## Computed values of formation energy and density of states near the Fermi level for crystals that contain ruthenium

Listed here are 16 crystals that contain ruthenium together with their formation energy and density of states near the Fermi level, each calculated with PBE in GPAW.

<table>
<tr><th>crystal</th><th>structure</th><th>formation energy (eV/atom)</th><th>DOS within 0.2 eV of the Fermi level (states/eV per atom)</th></tr>
<tr><td>Cd3CoAgRu3</td><td>P4mm</td><td>0.3384</td><td>1.101</td></tr>
<tr><td>CoPdRu2</td><td>P4/mmm</td><td>0.2035</td><td>1.371</td></tr>
<tr><td>PdRu4</td><td>P-3m1</td><td>0.0224</td><td>0.994</td></tr>
<tr><td>Rh4Ru3</td><td>C2/m</td><td>0.0222</td><td>1.111</td></tr>
<tr><td>Zn4CuRu</td><td>P6/mmm</td><td>−0.0282</td><td>0.429</td></tr>
<tr><td>TaVRu2</td><td>P4/mmm</td><td>−0.2670</td><td>1.013</td></tr>
<tr><td>Al4NiPtRu2</td><td>Pm</td><td>−0.4282</td><td>0.574</td></tr>
<tr><td>LaPdRuSn2</td><td>I-4m2</td><td>−0.5104</td><td>0.740</td></tr>
<tr><td>TiPtRuSi2</td><td>I-4m2</td><td>−0.6048</td><td>0.545</td></tr>
<tr><td>LaRu3Si2</td><td>P6/mmm</td><td>−0.6133</td><td>0.966</td></tr>
<tr><td>Hf4Ru2BN</td><td>P-3m1</td><td>−0.6135</td><td>0.727</td></tr>
<tr><td>HfRu</td><td>CsCl type</td><td>−0.7655</td><td>0.235</td></tr>
<tr><td>SrRu2PbO6</td><td>I-42m</td><td>−1.3519</td><td>0.488</td></tr>
<tr><td>Ba2RuSnO6</td><td>P4/mmm</td><td>−1.9227</td><td>0.309</td></tr>
<tr><td>Sc2CoRuO6</td><td>C2/m</td><td>−2.0651</td><td>0.391</td></tr>
<tr><td>Ba2TaRuO6</td><td>P4/mmm</td><td>−2.3988</td><td>0.285</td></tr>
</table>

CoPdRu2 shows the highest density of states near the Fermi level, 1.371 states/eV per atom, whereas HfRu shows the lowest, 0.235 states/eV per atom. There is a general tendency for the density of states near the Fermi level to be higher in crystals whose formation energy is higher.

Zn4CuRu and LaRu3Si2 run against this tendency. Zn4CuRu has the higher formation energy of the two (−0.0282 eV/atom against −0.6133 eV/atom), yet its density of states near the Fermi level is lower (0.429 states/eV per atom against 0.966 states/eV per atom). Likewise, HfRu does not follow the tendency when set beside Sc2CoRuO6. Its formation energy is higher (−0.7655 eV/atom against −2.0651 eV/atom for Sc2CoRuO6), and yet its density of states near the Fermi level (0.235 states/eV per atom) is lower than that of Sc2CoRuO6 (0.391 states/eV per atom). For the 4 entries that contain oxygen, the density of states near the Fermi level averages 0.368 states/eV per atom. The remaining entries average 0.817 states/eV per atom.